Crystals of space group Cm and their band gaps

I ran HSE06@PBE calculations in GPAW for 7 crystals of space group Cm. The table gives their band gaps. The geometries come from an earlier relaxation with r2SCAN. That is not the method behind the values here. The mean atomic mass column comes straight from the formula, not from any calculation.

| crystal | mean atomic mass (u) | band gap (eV) |
|---|---|---|
| Si9Ge | 32.54 | 1.071 |
| AlIn3BP5 | 53.71 | 1.160 |
| GaBAs2 | 57.59 | 0.920 |
| Ga4SbAsP2 | 67.19 | 0.765 |
| GaInAsP | 72.61 | 0.801 |
| AlGa3SbAs3 | 72.83 | 1.050 |
| Cd2Bi2S4IBr | 97.78 | 2.516 |

Mean atomic mass and band gap don't seem to be related here in any clear way. The mean band gap is 0.884 eV for the 4 crystals that contain gallium. It is 1.582 eV for all others.